# Electron affinity, minimum direct gap and ionisation energy of films with (001) faces

This table presents the electron affinity, minimum direct gap and ionisation energy of 10 films with (001) faces. The values were computed with HSE06 using Quantum ESPRESSO. All calculations start from geometries that had been relaxed with PBEsol.

| crystal | crystal structure | film | electron affinity (eV) | minimum direct gap (eV) | ionisation energy (eV) |
|---|---|---|---|---|---|
| LuN(001) | rock salt | 14.1 Å | 2.7 | 1.084 | 3.8 |
| Ti3S2O4(001) | – | 7 Å, S at the surface | 5.5 | 2.029 | 7.6 |
| CsI3(001) | Pnma | 10.1 Å | 3.8 | 2.740 | 6.5 |
| Si(001) | diamond | 5.4 Å, H-capped | 3.1 | 2.771 | 5.9 |
| CaS(001) | rock salt | 11.3 Å | 2.0 | 3.508 | 5.5 |
| Hf2Ti3O10(001) | – | 7 Å, Hf at the surface | 1.8 | 3.721 | 5.5 |
| SrH2(001) | – | 14 Å, H at the surface | 1.0 | 3.844 | 4.8 |
| CsBr(001) | rock salt | 10.8 Å | 1.1 | 5.312 | 6.4 |
| RbCl(001) | rock salt | 9.8 Å | 1.0 | 5.959 | 6.9 |
| BaCl2(001) | – | 9 Å, Cl at the surface | 1.3 | 6.485 | 7.7 |

As a rule, those crystals whose minimum direct gap is larger have an electron affinity that is smaller. Not every pair follows the trend. BaCl2(001), whose minimum direct gap is larger than that of SrH2(001) (6.485 eV versus 3.844 eV), has an electron affinity of 1.3 eV, which is larger than the 1.0 eV found for SrH2(001). A further counterexample is provided by CsI3(001) and LuN(001). Although the minimum direct gap of CsI3(001) is larger (2.740 eV against 1.084 eV), its electron affinity is larger, at 3.8 eV as opposed to 2.7 eV for LuN(001). Of all the entries, BaCl2(001) shows the largest minimum direct gap (6.485 eV) and LuN(001) the smallest (1.084 eV).